### A table of formation energy, mean nearest-neighbour distance and density for crystals of three elements

For 8 crystals of three elements, the formation energy, mean nearest-neighbour distance and density were computed with SevenNet-l3i5. The program used was SevenNet 0.13.0. The table summarises the results. Only the mean atomic mass is not a calculated quantity here, as it follows from the formula.

```
crystal	structure	formation energy (eV/atom)	mean nearest-neighbour distance (Å)	mean atomic mass (u)	density (g/cm³)
ZrMoTe8	P422	-0.34	2.9067	120.8	6.47
SrAg4As2	R-3m	-0.33	2.8013	95.6	7.36
MgScAg2	Heusler	-0.29	2.9356	71.3	6.08
KInS2	R-3m	-0.92	2.8116	54.5	3.68
TiSn3O8	C222	-1.92	2.0226	44.3	5.41
Ca2BrN	R-3m	-1.47	2.6318	43.5	3.47
Si4PbC5	R3m	0.23	1.9308	38.0	5.31
ZrSi3O8	P3	-2.86	1.6545	25.3	2.21
```

When we compare density and mean atomic mass, we find that the two tend to rise together: a higher density mostly goes with a higher mean atomic mass. Not every crystal fits this picture. For SrAg4As2 the density is 7.36 g/cm³, which is higher than the 6.47 g/cm³ of ZrMoTe8, but for ZrMoTe8 the mean atomic mass is 120.8 u, and that of SrAg4As2, 95.6 u, is lower.

ZrMoTe8 is less dense than SrAg4As2 even though its atoms are heavier. The reason is that they take up more room, with a volume per atom of 31.0 Å³ against 21.6 Å³. Density is the mean atomic mass divided by the volume per atom, so the larger volume more than offsets the heavier atoms. Of the crystals in the table, SrAg4As2 has the highest density, 7.36 g/cm³, and ZrSi3O8 has the lowest, 2.21 g/cm³.